Formation energy, volume per atom, net spin moment per atom and density in crystals that contain iron

The table lists the formation energy, volume per atom, net spin moment per atom and density of 8 crystals that contain iron, calculated with PBEsol in VASP 6.6.1.

<table>
<tr><th>crystal</th><th>structure</th><th>formation energy (eV/atom)</th><th>volume per atom (Å³)</th><th>net moment per atom (μB)</th><th>density (g/cm³)</th></tr>
<tr><td>Fe3Pd</td><td>Cmmm</td><td>0.12</td><td>12.370</td><td>2.078</td><td>9.2</td></tr>
<tr><td>Fe2Co2NiPd</td><td>P3m1</td><td>0.10</td><td>11.528</td><td>1.567</td><td>9.5</td></tr>
<tr><td>MnFeCo</td><td>Cmmm</td><td>0.08</td><td>10.827</td><td>1.779</td><td>8.7</td></tr>
<tr><td>VFe2</td><td>CdI2 type</td><td>0.08</td><td>11.031</td><td>0.581</td><td>8.2</td></tr>
<tr><td>MnFe2Ni3</td><td>P2/m</td><td>-0.01</td><td>10.754</td><td>1.458</td><td>8.8</td></tr>
<tr><td>CaFe4Sb12</td><td>Im-3</td><td>-0.22</td><td>21.909</td><td>0.115</td><td>7.7</td></tr>
<tr><td>Fe13Si3</td><td>Pm-3m</td><td>-0.28</td><td>10.650</td><td>1.433</td><td>7.9</td></tr>
<tr><td>Cs2FeAgCl6</td><td>P4/mmm</td><td>-1.25</td><td>26.029</td><td>0.451</td><td>4.1</td></tr>
</table>

Crystals with a higher density generally have a higher formation energy as well. MnFe2Ni3 and VFe2 are one exception. MnFe2Ni3 has the higher density of the two, 8.8 g/cm³ compared with 8.2 g/cm³, while its formation energy, -0.01 eV/atom, is lower than that of VFe2, 0.08 eV/atom. The highest and lowest values of the formation energy are those of Fe3Pd (0.12 eV/atom) and Cs2FeAgCl6 (-1.25 eV/atom).